We report the minimum direct gap and Young's modulus of 15 crystals that contain zinc. Each value was calculated with PBE, as implemented in GPAW.

\begin{tabular}{lrrr}
\hline
crystal & structure & minimum direct gap (eV) & Young's modulus (GPa) \\
\hline
Na2ZnGeO4 & C2/m & 1.9 & 157.44 \\
MgZnAl4O8 & F-43m & 4.3 & 250.82 \\
ZnS & P6\_3mc & 2.0 & 85.69 \\
MgZn2Se2S & I-4m2 & 1.8 & 61.50 \\
Mg3ZnO4 & Cmmm & 3.2 & 245.11 \\
ZnS2 & Pa-3 & 1.8 & 89.02 \\
Mg2ZnCdO4 & P3m1 & 1.0 & 98.55 \\
BaZnAsF & P4/nmm & 0.3 & 59.79 \\
Zn2CdSe2S & I-4m2 & 1.0 & 61.23 \\
Mg3ZnO4 & P3m1 & 2.1 & 122.92 \\
Y4MgZnSe8 & F-43m & 0.7 & 55.46 \\
MgZn2SeS2 & P3m1 & 1.7 & 65.82 \\
Y2ZnSe4 & spinel & 0.3 & 61.42 \\
ZnCdSe2 & I-42d & 0.8 & 54.26 \\
Zn2CdSe2S & Cm & 1.0 & 62.57 \\
\hline
\end{tabular}

MgZnAl4O8 has the highest Young's modulus in the table, and ZnCdSe2 has the lowest Young's modulus. Where the minimum direct gap is larger, the Young's modulus is usually higher too.

Compared with Mg2ZnCdO4, MgZn2Se2S has a larger minimum direct gap (1.8 eV against 1.0 eV) but a lower Young's modulus (61.50 GPa against 98.55 GPa), contrary to the trend. Crystals that contain oxygen, 5 in number, have a mean Young's modulus of 174.97 GPa, whereas the others have one of 65.68 GPa.